We collect here the band gap, formation energy and mean nearest-neighbour distance of 8 crystals that contain hydrogen. LAK calculations in VASP 6.6.1 provide every value.

```
crystal         structure  band gap (eV)  formation energy (eV/atom)  mean nearest-neighbour distance (Å)
KHF2               I4/mcm           7.80                      -2.476                                 1.53
CsSrH3   cubic perovskite           3.34                      -0.514                                 2.64
Li2HIO               Pnma           4.88                      -1.638                                 1.71
K2ZnH4             I4/mmm           2.00                      -0.240                                 2.12
LiSrH3   cubic perovskite           2.65                      -0.611                                 2.07
K2MgH4             I4/mmm           4.15                      -0.375                                 2.22
CsZnH3   cubic perovskite           0.00                      -0.034                                 2.26
Li2HClO              Pnma           5.57                      -1.872                                 1.63
```

A larger band gap usually goes with a lower formation energy, although the trend is not strict. K2MgH4 and LiSrH3 run against this trend: K2MgH4 has the larger band gap (4.15 eV against 2.65 eV), yet its formation energy is higher, -0.375 eV/atom against -0.611 eV/atom. KHF2 has the largest band gap in the table, 7.80 eV, and CsZnH3 the smallest, 0.00 eV.